### The Poisson's ratios of crystals of space group Fm-3m from calculation

We start with 13 crystals of space group Fm-3m. Their Poisson's ratios were calculated with SevenNet-0+D3(BJ) in SevenNet 0.13.0, and the table shows the results. Unlike the other columns, the mean atomic mass needs no calculation of this kind, since it is fixed by the formula.

| crystal | Poisson's ratio | mean atomic mass (u) |
|---|---|---|
| NaLi7F8 | 0.23 | 14 |
| NaScTi2O6 | 0.30 | 26 |
| K2PdF6 | 0.33 | 33 |
| NaCeTi2O6 | 0.29 | 35 |
| NaTi2BiO6 | 0.30 | 42 |
| SrTi2PbO6 | 0.27 | 49 |
| Ba2NbAlO6 | 0.27 | 49 |
| BaSrZr2O6 | 0.26 | 50 |
| Ba2ScNbO6 | 0.26 | 51 |
| Ba2TaAlO6 | 0.27 | 58 |
| Ba2TiPbO6 | 0.24 | 63 |
| Ba2TaAsO6 | 0.33 | 63 |
| Cs2GePbCl6 | 0.34 | 76 |

The Poisson's ratio and the mean atomic mass seem to vary independently in this set of crystals, with no clear pattern linking them. The Poisson's ratio is highest for Cs2GePbCl6 (0.34) and lowest for NaLi7F8 (0.23).